## Density, volume per atom and formation energy for a set of crystals that contain zirconium

For 11 crystals that contain zirconium, the table gives density, volume per atom and formation energy as calculated with SCAN in VASP 6.6.1. The mean atomic mass needs no calculation beyond the formula.

```
crystal    structure  density (g/cm³)  mean atomic mass (u)  volume per atom (Å³)  formation energy (eV/atom)
ZrSiO4         F-43m             2.19                  30.6                 23.20                      −3.275
KZr2AlO6        Amm2             3.21                  34.5                 17.84                      −3.127
K2ZrAlBO6        R3m             3.31                  27.6                 13.81                      −2.870
ZrAl3         I4/mmm             4.11                  43.0                 17.39                      −0.493
SrZrAl2O6      I-42m             5.41                  32.9                 10.10                      −3.402
ZrMoSi2         R-3m             5.87                  60.8                 17.21                      −0.212
ZrHfGe2O8      I-4m2             6.42                  45.2                 11.70                      −2.839
Zr3As4         I-43d             7.08                  81.9                 19.22                      −1.049
Ba2ZrHfO6     P4/mmm             7.30                  64.0                 14.57                      −3.729
ZrTaSi2         R-3m             7.58                  82.1                 17.98                      −0.363
ZrWN            P3m1            11.55                  96.4                 13.85                      −0.668
```

Here the formation energy says little about the volume per atom. For the 3 crystals that contain silicon, the mean volume per atom is 19.46 Å³. For the rest it is 14.81 Å³. Of all entries, ZrSiO4 has the largest volume per atom (23.20 Å³) and SrZrAl2O6 the smallest (10.10 Å³).